Listed below are 6 films with (311) faces that contain oxygen with their band gap and mean nearest-neighbour distance. These are calculated values, obtained with PBEsol in the unnamed plane-wave code.

```
crystal       crystal structure                     film  band gap (eV)  mean nearest-neighbour distance (Å)
Li2O(311)          antifluorite                    9.7 Å           2.69                                 1.85
Li9CuO5(311)                  –  14 Å, Cu at the surface           1.92                                 1.88
NaLi9O5(311)                  –  14 Å, Na at the surface           1.57                                 1.92
Li9AgO5(311)                  –  14 Å, Ag at the surface           1.11                                 1.93
Cu2O(311)                 Pn-3m                    6.4 Å           0.61                                 1.87
MoO2(311)              fluorite                    8.9 Å           0.00                                 1.99
```

In the table, Li2O(311) has the largest band gap and MoO2(311) the smallest band gap, with values of 2.69 eV and 0.00 eV respectively. There is a general tendency for the mean nearest-neighbour distance to be smaller where the band gap is larger. For NaLi9O5(311) and Cu2O(311) the tendency is reversed. The band gap is 1.57 eV for NaLi9O5(311) and 0.61 eV for Cu2O(311), while the mean nearest-neighbour distance is 1.92 Å and 1.87 Å, so that the mean nearest-neighbour distance of NaLi9O5(311) is larger despite its larger band gap.